This section collects the volume per atom and formation energy of 12 crystals of two elements. Every value was obtained from revPBE calculations carried out in VASP.

| crystal | structure | volume per atom (Å³) | formation energy (eV/atom) |
|---|---|---|---|
| AlB2 | P6/mmm | 8.7 | −0.04 |
| WB2 | P6/mmm | 8.9 | −0.07 |
| Mn3Fe | Cu3Au type | 10.8 | 0.11 |
| Si5C3 | P-43m | 12.8 | 0.16 |
| Ni3Sb | Fm-3m | 13.3 | −0.10 |
| Ge5C3 | P-43m | 15.0 | 0.59 |
| Pd2Ge | P6_3/mmc | 15.6 | −0.38 |
| AgIr | WC type | 16.2 | 0.38 |
| InN | wurtzite | 16.4 | 0.20 |
| NbGe2 | P6_222 | 16.7 | −0.32 |
| SiGe | zinc blende | 22.5 | 0.04 |
| RhBi2 | P2_1/c | 25.7 | −0.17 |

The two ends of the range in volume per atom are marked by RhBi2, with 25.7 Å³, and by AlB2, with 8.7 Å³. The formation energy and the volume per atom do not appear to be related in any consistent way for these crystals.